## Crystals that contain barium and their transverse speed of sound and shear modulus

This table contains 16 crystals that contain barium. Their transverse speed of sound and shear modulus were computed with PBE in the unnamed plane-wave code.

| crystal | structure | transverse speed of sound (km/s) | shear modulus (GPa) |
|---|---|---|---|
| Ba2Hf2S3O3 | Fmmm | 3.1 | 63.76 |
| Ba2TiRuO6 | P4/mmm | 3.7 | 92.88 |
| BaNbO3 | cubic perovskite | 3.7 | 89.03 |
| BaTiO3 | cubic perovskite | 4.2 | 106.41 |
| Ba3SrO4 | Pm-3m | 2.6 | 38.61 |
| BaCa5 | C2/m | 1.9 | 7.30 |
| BaCaNCl | R3m | 2.4 | 22.92 |
| BaPbO3 | cubic perovskite | 2.7 | 59.61 |
| Ba2Cd2BiAsF2 | P2_1/m | 1.7 | 19.18 |
| BaMnBiSb | I4/mmm | 1.8 | 23.25 |
| Ba2Hf2S5O | I4/mmm | 2.9 | 49.04 |
| Ba2SrTi3O9 | P-3m1 | 4.3 | 106.27 |
| BaSrPb2O6 | Cmmm | 2.6 | 50.66 |
| KBa4P3O | I4/mcm | 2.1 | 18.23 |
| Ba2TiPbO6 | Fm-3m | 3.3 | 77.59 |
| KBa4Bi3O | I4/mcm | 1.6 | 15.11 |

Among the crystals listed, BaTiO3 has the highest shear modulus, at 106.41 GPa, and BaCa5 the lowest, at 7.30 GPa. As a rule, crystals whose transverse speed of sound is higher also have a higher shear modulus. An exception is formed by BaCa5 and Ba2Cd2BiAsF2: BaCa5 has the higher transverse speed of sound (1.9 km/s against 1.7 km/s), yet its shear modulus is lower (7.30 GPa against 19.18 GPa). A further exception is formed by KBa4P3O and BaMnBiSb: KBa4P3O has the higher transverse speed of sound of the two (2.1 km/s against 1.8 km/s), yet its shear modulus is lower than that of BaMnBiSb (18.23 GPa against 23.25 GPa).